This data set contains 12 point defects in crystals that contain nitrogen. For each, the unnamed code with PBE provides the calculated substitution energy, distance to the site's neighbours, density of states near the Fermi level and change in volume per atom.

```
crystal   crystal structure                                                               defect  substitution energy (eV)  mean distance to neighbours (Å)  DOS within 0.4 eV of the Fermi level (states/eV per atom)  change in volume (%)
Al2PN                  C222   O-doped, +0.8% biaxial strain in the (110) plane, cell of 32 atoms                    -3.422                             2.07                                                        0.1                  -2.7
W3Mo5N8                  Cm                                            V-doped, cell of 32 atoms                    -1.728                             2.14                                                        0.4                  -0.9
Hf5NbCN5               P3m1                                           Ti-doped, cell of 36 atoms                     0.218                             2.25                                                        0.3                  -0.8
Sc6In2CN              Fm-3m                                           Ga-doped, cell of 40 atoms                    -0.062                             3.15                                                        0.3                  -0.7
Hf3TiN2                  Cc                                           Nb-doped, cell of 36 atoms                     0.396                             2.20                                                        0.5                   0.2
In2AsN                  R3m    O-doped, −2% biaxial strain in the (0001) plane, cell of 28 atoms                    -2.373                             2.34                                                        0.2                   0.2
Hf4CN2                I-4m2                                           Zr-doped, cell of 35 atoms                    -0.162                             2.32                                                        0.5                   0.2
Ta4Co2N               Fd-3m                                           Cu-doped, cell of 28 atoms                     0.540                             2.76                                                        0.9                   0.3
NbN                 WC type  P-doped, −0.5% biaxial strain in the (0001) plane, cell of 54 atoms                     2.801                             2.34                                                        0.1                   0.8
Zr5C2N3                R-3m                                           Cl-doped, cell of 40 atoms                     1.887                             2.52                                                        0.3                   1.8
Ti2CN                P4/mmm                                           Sn-doped, cell of 32 atoms                     6.242                             2.20                                                        0.3                   2.2
Nb2CN                  Imm2                                           Cl-doped, cell of 32 atoms                     2.216                             2.40                                                        0.4                   2.6
```

- At 6.242 eV, the substitution energy of Sn-doped Ti2CN is the highest in the table. O-doped Al2PN sits at the other end with -3.422 eV.
- Crystals with a larger change in volume per atom mostly have a higher substitution energy as well.
- The tendency does not hold for O-doped In2AsN and Ti-doped Hf5NbCN5. Although O-doped In2AsN has a larger change in volume per atom (0.2 %, against -0.8 % for Ti-doped Hf5NbCN5), its substitution energy of -2.373 eV is lower than the 0.218 eV of Ti-doped Hf5NbCN5.
- For the 6 crystals that contain carbon, the substitution energy averages 1.723 eV, compared with -0.631 eV for the rest.

The data set treats every defect as neutral and takes the pure elements as the source and sink of exchanged atoms.